## Band gap and electron affinity across films that contain nitrogen

The table lists band gap and electron affinity for 9 films that contain nitrogen, all computed with WC in Quantum ESPRESSO. Geometries come from an earlier relaxation with PBEsol.

```
crystal          crystal structure                    film  band gap (eV)  electron affinity (eV)
BN(10-10)                 wurtzite                   6.6 Å          4.520                     1.3
La2Si3N4O3(100)            P-42_1m                   3.9 Å          2.663                     1.8
ScAlN2(11-20)                 P3m1                  10.0 Å          2.238                     2.0
Sc4AlN5(110)                  C2/m                   8.8 Å          0.691                     2.6
AlN(110)               zinc blende                   7.7 Å          2.297                     3.2
GaAlN2(110)                      –  8 Å, Al at the surface          0.979                     3.4
SiGeN2O(010)                    Cm                   8.9 Å          1.956                     4.6
In2PN(11-20)                  P3m1                   9.5 Å          0.314                     4.7
GaIn3N4(010)                    Cm                   8.6 Å          0.573                     4.9
```

Crystals with a larger band gap mostly have a smaller electron affinity. SiGeN2O(010) and Sc4AlN5(110) go against this: SiGeN2O(010) has the larger band gap (1.956 eV vs 0.691 eV), yet its electron affinity is larger (4.6 eV vs 2.6 eV).